The table below lists the outward shift of the neighbours, defect formation energy and maximum shift of a host atom of 9 point defects in crystals that contain gallium. All values were calculated with SevenNet-0+D3(BJ) in SevenNet.

| crystal | crystal structure | defect | mean outward shift of neighbours (Å) | defect formation energy (eV) | max. shift of a host atom (Å) |
|---|---|---|---|---|---|
| Ga4Se3S | P3m1 | Ga vacancy (site 1 of 4), cell of 31 atoms | -0.4 | 1.9 | 1.349 |
| Ga3In2P3S3 | Pmm2 | Ga vacancy (next to 3 P and 1 S), cell of 32 atoms | -0.4 | 2.7 | 0.962 |
| AlGaPN | P3m1 | P vacancy (next to 1 Al and 3 Ga), −1% biaxial strain in the (0001) plane, cell of 31 atoms | -0.2 | 0.6 | 0.437 |
| Al2GaIn2P5 | Pm | Al-on-P antisite (site 6 of 10), cell of 40 atoms | 0.1 | 2.5 | 0.284 |
| GaAlP2 | Pm | Al-on-P antisite (site 4 of 6), cell of 24 atoms | 0.2 | 2.7 | 0.192 |
| Ga3SbAs2 | P3m1 | As-on-Sb antisite (site 2 of 2), cell of 36 atoms | -0.1 | -0.5 | 0.156 |
| GaIn3Se4 | P3m1 | Ga-on-In antisite (site 3 of 3), cell of 32 atoms | -0.1 | -0.1 | 0.146 |
| MgZnAl2Ga2O8 | Imm2 | Mg-on-Ga antisite, cell of 28 atoms | 0.1 | -0.2 | 0.074 |
| Ga3InSe3S | P3m1 | S-on-Se antisite (site 1 of 3), cell of 32 atoms | 0.0 | -0.2 | 0.032 |

A mean defect formation energy of 2.1 eV is found for the 4 crystals that contain phosphorus, against 0.2 eV for the remaining ones. Crystals with a higher defect formation energy tend to have a larger maximum shift of a host atom as well, though the trend has exceptions. The trend does not hold for the Al-on-P antisite in GaAlP2 compared with the Ga vacancy in Ga4Se3S. Although the Al-on-P antisite in GaAlP2 has the higher defect formation energy, 2.7 eV against 1.9 eV, its maximum shift of a host atom of 0.192 Å is smaller than the 1.349 Å of the Ga vacancy in Ga4Se3S.

The defects are neutral, and their energies are for atoms exchanged with the pure elements.